Calculated effective electron mass and minimum direct gap of crystals of three elements

We calculated the effective electron mass and minimum direct gap for 9 crystals of three elements with PW91 in PySCF 2.15.1. The results are given in the table. All crystal structures had been relaxed beforehand with PBE.

| crystal | structure | electron mass (mₑ) | minimum direct gap (eV) |
|---|---|---|---|
| Si3SnS8 | C2 | 0.6 | 2.273 |
| Cs4SnS4 | P-43m | 0.4 | 2.098 |
| ZrGeO4 | Cmmm | 0.3 | 1.191 |
| Si4SnC5 | P3m1 | 0.3 | 2.584 |
| Pb5Te4S | I4/mmm | 0.2 | 0.490 |
| TlPbI3 | cubic perovskite | 0.2 | 1.292 |
| CaPbS2 | P4/mmm | 0.2 | 0.753 |
| CaPbTe2 | P4/mmm | 0.1 | 1.061 |
| ScInN2 | P4/mmm | 0.1 | 0.633 |

The minimum direct gap was largest for Si4SnC5 and smallest for Pb5Te4S, with values of 2.584 eV and 0.490 eV. The table showed a tendency for the minimum direct gap to be larger in crystals whose effective electron mass was larger.

Comparing Pb5Te4S with CaPbTe2 gave a counterexample. The effective electron mass of Pb5Te4S, 0.2 mₑ, was larger than that of CaPbTe2, 0.1 mₑ, whereas its minimum direct gap, 0.490 eV, was smaller than the 1.061 eV found for CaPbTe2. Taking only the 3 crystals that contain tin, we obtained a mean minimum direct gap of 2.318 eV, compared with 0.903 eV for all others.